**Table of effective electron mass and band gap for crystals that contain phosphorus**

The values below were calculated, not measured. They cover effective electron mass and band gap for 6 crystals that contain phosphorus and were obtained with LDA (VWN) in FLEUR. The structures used here came from an earlier relaxation with PBEsol.

| crystal | structure | electron mass (mₑ) | band gap (eV) |
|---|---|---|---|
| CaZn2P2 | P-3m1 | 0.32 | 0.7 |
| LiBeP | P4/nmm | 0.32 | 1.1 |
| BP | zinc blende | 0.31 | 1.2 |
| Al3As2P | P3m1 | 0.32 | 1.3 |
| GaP | zinc blende | 0.30 | 1.4 |
| KMgP | P4/nmm | 0.19 | 1.6 |

Where the effective electron mass was larger, the band gap was mostly smaller. Against this tendency, Al3As2P had a larger effective electron mass than BP (0.32 mₑ and 0.31 mₑ) but a larger band gap (1.3 eV and 1.2 eV).